We calculated the transverse speed of sound and formation energy of 8 crystals of space group P-43m with PET-MAD-S 1.6, using UPET, and collected the results in the table below.

| crystal | transverse speed of sound (km/s) | formation energy (eV/atom) |
|---|---|---|
| SiGe7 | 2.8 | 0.001 |
| Ga3InN4 | 3.8 | -0.489 |
| InB3As4 | 3.5 | 0.175 |
| Ti4PdPt3Sn4 | 2.4 | -0.849 |
| InB3P4 | 4.5 | -0.021 |
| B4PN3 | 8.9 | -0.606 |
| InB3Sb4 | 2.7 | 0.444 |
| Zn3CdTe4 | 1.9 | -0.582 |

Looking at the formation energy, InB3Sb4 comes out on top with 0.444 eV/atom, and Ti4PdPt3Sn4 comes last with -0.849 eV/atom. We see no clear link between the formation energy and the transverse speed of sound for these crystals. Among the 4 crystals that contain indium, the mean formation energy comes to 0.027 eV/atom. The other crystals reach a mean of -0.509 eV/atom.